The table below lists the change in volume per atom, density of states near the Fermi level and distance to the site's neighbours of 11 point defects in crystals that contain tin, all calculated with LDA in Quantum ESPRESSO 7.5.

```
crystal   crystal structure    defect  change in volume (%)  DOS within 0.4 eV of the Fermi level (states/eV per atom)  mean distance to neighbours (Å)
Sn                 P6_3/mmc  2.78% As                -0.912                                                       0.16                             2.71
Si2GeSn                P3m1    25% In                 4.620                                                       0.18                             2.73
SiGeSn2                 R3m    25% In                 1.602                                                       0.20                             2.61
Si3Ge4Sn                R3m    25% As                 1.224                                                       0.24                             2.46
GeSn            zinc blende    25% Al                -4.801                                                       0.29                             2.47
Si4GeSn3              P-43m    25% Ga                 1.125                                                       0.32                             2.55
CuSn              NiAs type    25% Au                 5.493                                                       0.32                             2.75
NiAg5Sn2               Pmm2    25% Ge                -0.883                                                       0.32                             2.79
CuAu2Sn3             Cmc2_1  16.7% As                -1.964                                                       0.36                             2.73
AuSn              NiAs type     25% Y                 1.749                                                       0.42                             2.87
Ti2Sn              P6_3/mmc    25% Sb                -0.132                                                       0.96                             2.87
```

CuSn with 25% Au has the largest change in volume per atom here, 5.493 %, while GeSn with 25% Al has the smallest change in volume per atom, -4.801 %. We see no clear link between the change in volume per atom and the distance to the site's neighbours among these crystals.